Survey of films that contain oxygen: ionisation energy and minimum direct gap

This table gives calculated ionisation energy and minimum direct gap for 12 films that contain oxygen. The method is PBE, and the program is VASP. The geometries are those obtained by relaxing each crystal with LDA.

| crystal | crystal structure | film | ionisation energy (eV) | minimum direct gap (eV) |
|---|---|---|---|---|
| ZrO2(010) | P2_1/c | 10.4 Å | 3.477 | 1.92 |
| Al2CO(11-20) | P-6m2 | 8.6 Å | 5.091 | 2.56 |
| Sc2TiSiO7(010) | Cm | 4.3 Å | 5.298 | 3.38 |
| ZnO(100) | P4_2/mnm | 11.1 Å | 5.494 | 1.04 |
| NaNbO3(11-20) | R3c | 10.8 Å | 6.523 | 2.68 |
| NaCNO(11-20) | R3m | 3.5 Å | 6.551 | 5.03 |
| TaNO(001) | P2_1/c | 5.1 Å | 6.828 | 1.97 |
| LiNbO3(11-20) | R3c | 10.1 Å | 6.946 | 3.17 |
| SnSiO4(010) | Cmmm | 15.9 Å | 7.048 | 1.81 |
| LiAsO3(11-20) | R-3 | 9.6 Å | 7.436 | 2.95 |
| HfTiO4(100) | P-42_1m | 9.3 Å | 7.521 | 3.06 |
| NbBO4(110) | I4_1/amd | 6.5 Å | 7.803 | 2.95 |

Of all entries, NaCNO(11-20) shows the largest minimum direct gap and ZnO(100) the smallest minimum direct gap. No clear connection between the minimum direct gap and the ionisation energy appears among these crystals.